7 crystals that contain nitrogen, each with its volume per atom, effective electron mass and minimum direct gap. The numbers come from my GFN1-xTB calculations in tblite 0.8.0.

```
crystal    structure  volume per atom (Å³)  electron mass (mₑ)  minimum direct gap (eV)
Si2CN4          Aea2                  14.3                1.60                    4.051
B4PN3           R-3m                  10.9                1.03                    2.396
HfSi2N4          R3m                  10.1                2.78                    1.414
HfSi4PbN8         Pm                  12.9                1.74                    1.357
AlB3N4            Pm                   8.0                0.59                    0.854
GaB4P2N3         R3m                   9.7                0.48                    0.790
GaB3P2N2         R3m                  10.7                0.31                    0.620
```

Crystals with a larger minimum direct gap mostly have a larger effective electron mass too. Si2CN4 and HfSi2N4 go against this. Si2CN4 has the larger minimum direct gap (4.051 eV against 1.414 eV), yet its effective electron mass is smaller: 1.60 mₑ against 2.78 mₑ. B4PN3 and HfSi4PbN8 break the tendency too. B4PN3 has the larger minimum direct gap (2.396 eV against 1.357 eV), yet its effective electron mass is smaller (1.03 mₑ against 1.74 mₑ). Mean effective electron mass: 0.60 mₑ for the 4 crystals that contain boron, 2.04 mₑ for the rest. The effective electron mass is largest for HfSi2N4, with 2.78 mₑ, and smallest for GaB3P2N2, with 0.31 mₑ.

Whether each of these crystals can be made is open. Calculations of this kind do not answer it, and some crystals are purely theoretical.